# Results for films with (001) faces that contain oxygen: electron affinity, minimum direct gap and ionisation energy

We report the electron affinity, minimum direct gap and ionisation energy of 9 films with (001) faces that contain oxygen. All values were computed with HSE06@PBE in GPAW. All structures had been relaxed with PBE before these calculations.

```
crystal,crystal structure,film,electron affinity (eV),minimum direct gap (eV),ionisation energy (eV)
KClO4(001),–,"7 Å, O at the surface",1.41,7.42,8.824
Li2CO3(001),C2/c,11.5 Å,0.72,6.95,7.526
HfSiO4(001),I4_1/a,10.5 Å,2.21,6.65,8.757
BaWO4(001),I4_1/a,6.5 Å,1.68,6.38,8.062
ZrGeO4(001),I4_1/a,5.3 Å,3.41,5.46,8.692
Y2HfO5(001),Cmcm,10.9 Å,1.09,4.69,5.626
MgGeO3(001),C2/m,11.9 Å,4.29,4.28,8.480
ZnSn2O5(001),Cmcm,15.6 Å,5.71,2.31,7.920
SnO2(001),rutile,6.5 Å,6.13,2.21,8.341
```

In most cases, the crystals with a larger electron affinity have a smaller minimum direct gap. The trend does not hold for HfSiO4(001) and Y2HfO5(001). HfSiO4(001) has an electron affinity of 2.21 eV, which is larger than the 1.09 eV of Y2HfO5(001). Its minimum direct gap of 6.65 eV is still larger than the 4.69 eV of Y2HfO5(001). KClO4(001) has the largest minimum direct gap in the table, at 7.42 eV. SnO2(001) has the smallest, at 2.21 eV.